Crystals of space group R-3m compared by volumes per atom

Calculations with SevenNet-l3i5 in SevenNet 0.13.0 provide the volumes per atom of the 9 crystals of space group R-3m shown in the table below. The column of mean atomic mass is obtained from the formula of each crystal rather than from the calculations.

```
crystal	mean atomic mass (u)	volume per atom (Å³)
Pd3Pt	128.59	15.5
RuMo	98.51	14.9
Rh3Si2Se2	74.69	15.5
ZrHfC2	73.43	12.9
TaNb3N4	64.46	11.0
Ga2Fe3Co3	60.47	11.8
Al4Ni3Cu	43.44	12.3
ZnGeO2	42.50	11.8
Al2CS	24.51	12.6
```

The table shows a broad tendency for the volume per atom to follow the mean atomic mass: where the mean atomic mass is higher, the volume per atom is usually larger too. TaNb3N4 departs from this trend. Its mean atomic mass is higher than that of Al2CS (64.46 u against 24.51 u), yet its volume per atom is smaller (11.0 Å³ against 12.6 Å³).